Listed are 10 crystals that contain sulfur with their volume per atom and formation energy, all computed at the LDA level in SIESTA.

```
crystal      structure  volume per atom (Å³)  formation energy (eV/atom)
Ni3S4            Fd-3m                  14.2                       -0.64
Ta2PdSeS5           Cm                  18.5                       -1.04
Nb3Ag2TeS6        Amm2                  18.6                       -1.07
Ge2Sn2SeS7        P3m1                  20.6                       -0.43
CdCu2SnSe3S         Cm                  23.1                       -0.32
NbSn3Se4S4          Pm                  23.6                       -0.43
CdPbTeS            R3m                  25.7                       -0.46
WS3             P6/mmm                  26.8                       -0.23
PbBi2Te2S2         R3m                  28.2                       -0.16
CdHg5Te3S3        P3m1                  29.4                       -0.18
```

CdHg5Te3S3 has the largest volume per atom in the table (29.4 Å³), Ni3S4 the smallest volume per atom (14.2 Å³). Where the volume per atom is larger, the formation energy is mostly higher as well. Nb3Ag2TeS6 is an exception: its volume per atom is larger than that of Ni3S4 (18.6 Å³ against 14.2 Å³), yet its formation energy is lower (-1.07 eV/atom against -0.64 eV/atom). The 3 crystals that contain cadmium have a mean volume per atom of 26.1 Å³, the others one of 21.5 Å³.